The following table gathers 8 crystals of space group P4/nmm that contain oxygen, together with their band gaps as calculated at the PBE level in Quantum ESPRESSO 7.5. Before these calculations, all structures were relaxed with a different method, PBEsol. Unlike the other columns, the mean atomic mass was not calculated but simply follows from the formula of each crystal.

| crystal | mean atomic mass (u) | band gap (eV) |
|---|---|---|
| Bi2Se2O | 118.4 | 0.78 |
| LaIO | 93.9 | 3.25 |
| LaClO | 63.5 | 4.03 |
| WO3 | 58.0 | 0.66 |
| CsLaMoO5 | 56.0 | 3.10 |
| ZnGeO2 | 42.5 | 0.00 |
| ZnCuO2 | 40.2 | 0.00 |
| Li2TiSiO5 | 18.9 | 3.44 |

For the 3 crystals in the table that contain lanthanum, the band gap averages 3.46 eV. The other crystals have a mean band gap of 0.98 eV. For this set of crystals, the band gap neither rises nor falls in any recognisable way with the mean atomic mass.